**Effective electron mass and mean nearest-neighbour distance of crystals of three elements**

Below are the effective electron mass and mean nearest-neighbour distance of 10 crystals of three elements. They were calculated with rSCAN. The program was VASP. The column for mean atomic mass needs no calculation. It is taken from the chemical formula.

| crystal | mean atomic mass (u) | electron mass (mₑ) | mean nearest-neighbour distance (Å) |
|---|---|---|---|
| AlBiO3 (R3m) | 56.79 | 1.21 | 2.06 |
| HfNF (half-Heusler) | 70.50 | 1.16 | 2.21 |
| GaB3P4 (P-43m) | 28.26 | 0.26 | 2.05 |
| CdPbTe2 (P3m1) | 143.70 | 0.33 | 2.91 |
| Si3Ge5Sn2 (I-4m2) | 68.48 | 0.15 | 2.47 |
| K2PdC2 (P-3m1) | 41.73 | 0.39 | 2.10 |
| LaAlO3 (P3m1) | 42.78 | 0.41 | 2.03 |
| SnSiO4 (C2) | 35.13 | 0.61 | 1.75 |
| SiGeO4 (C2) | 27.45 | 0.61 | 1.67 |
| HfGeO4 (Cmmm) | 52.52 | 0.37 | 1.93 |

The table shows a tendency. The mean atomic mass mostly grows with the mean nearest-neighbour distance. Compare GaB3P4 with HfGeO4. The mean nearest-neighbour distance is larger for GaB3P4 (2.05 Å against 1.93 Å). The mean atomic mass is lower for GaB3P4 (28.26 u against 52.52 u). This runs against the tendency. Among these crystals, the mean nearest-neighbour distance is largest for CdPbTe2 (2.91 Å). It is smallest for SiGeO4 (1.67 Å).